# A table of crystals that contain titanium and their volume per atom, Young's modulus and Poisson's ratio

This table covers 15 crystals that contain titanium. Its columns show the volume per atom, Young's modulus and Poisson's ratio. Each value is the result of a calculation with MACE-MPA-0, done in MACE.

| crystal | structure | volume per atom (Å³) | Young's modulus (GPa) | Poisson's ratio |
|---|---|---|---|---|
| Ti4Pt4SnPb3 | P-43m | 21.0 | 102 | 0.36 |
| ZrTi2TaSi4 | Pm | 15.7 | 232 | 0.25 |
| TiAlCuRh | F-43m | 14.1 | 126 | 0.37 |
| TiAl3Ru4 | Im-3m | 13.9 | 285 | 0.25 |
| TiWSi4 | Cmmm | 13.4 | 356 | 0.22 |
| TiAl3Co3Mo | R-3m | 13.2 | 159 | 0.32 |
| NaTiSnBiO6 | R3 | 12.7 | 168 | 0.27 |
| TiZnN2 | I-42d | 12.3 | 148 | 0.34 |
| Ti3InO6 | R3 | 11.3 | 147 | 0.35 |
| Zr3Ti2N5 | C2/m | 11.3 | 322 | 0.28 |
| ZrHfTiN3 | C2/c | 11.3 | 334 | 0.29 |
| Hf2TiNb2N5 | Immm | 11.0 | 266 | 0.33 |
| Zr3Ti3CrN7 | Cm | 10.7 | 297 | 0.29 |
| CaMgTi4O8 | Amm2 | 10.6 | 187 | 0.33 |
| Ti2GaCuO6 | R3 | 10.6 | 163 | 0.35 |

There is a clear trend. A higher Poisson's ratio tends to come with a lower Young's modulus. A few crystals may break it. Not every crystal fits. ZrHfTiN3 has a higher Poisson's ratio than ZrTi2TaSi4, 0.29 against 0.25. Yet its Young's modulus is higher, 334 GPa against 232 GPa.